The band gap, ionisation energy, surface energy relative to the bulk and H2 and electron affinity of films with (110) faces

The table below lists the band gap, ionisation energy, surface energy relative to the bulk and H2 and electron affinity of 10 films with (110) faces, all calculated at the PBEsol level with Quantum ESPRESSO.

| crystal | crystal structure | film | band gap (eV) | ionisation energy (eV) | surface energy against bulk and H2 (J/m²) | electron affinity (eV) |
|---|---|---|---|---|---|---|
| C(110) | diamond | 6.3 Å, H-capped | 2.3 | 3.3 | -0.82 | 1.046 |
| SiGe(110) | zinc blende | 7.8 Å, H-capped | 1.1 | 4.5 | 0.25 | 3.400 |
| SiSn(110) | zinc blende | 8.5 Å, H-capped | 1.2 | 4.6 | 0.29 | 3.406 |
| Ge(110) | diamond | 6.0 Å, H-capped | 1.1 | 4.6 | 0.31 | 3.461 |
| GeSn(110) | zinc blende | 6.5 Å, H-capped | 0.9 | 4.6 | 0.40 | 3.682 |
| Sn(110) | diamond | 6.9 Å, H-capped | 0.8 | 4.6 | 0.46 | 3.848 |
| SnC(110) | zinc blende | 5.3 Å, H-capped | 2.2 | 4.7 | -0.25 | 2.446 |
| Si3Ge(110) | Pmn2_1 | 10.4 Å, H-capped | 1.3 | 4.9 | 0.25 | 3.652 |
| Si(110) | diamond | 3.8 Å, H-capped | 2.1 | 5.1 | 0.15 | 3.038 |
| SiC(110) | zinc blende | 6.2 Å, H-capped | 2.3 | 5.2 | -0.06 | 2.821 |

No crystal in the table exceeds Sn(110) in surface energy relative to the bulk and H2 (0.46 J/m²), and none falls below C(110) (-0.82 J/m²). There is a general tendency for the surface energy relative to the bulk and H2 to be higher in those crystals whose electron affinity is larger. Compare Si3Ge(110) with SiSn(110): the electron affinity is larger for Si3Ge(110) (3.652 eV, against 3.406 eV), whereas the surface energy relative to the bulk and H2 is lower (0.25 J/m², against 0.29 J/m²). Averaged over the 3 crystals that contain carbon, the surface energy relative to the bulk and H2 is -0.38 J/m², compared with 0.30 J/m² for the others.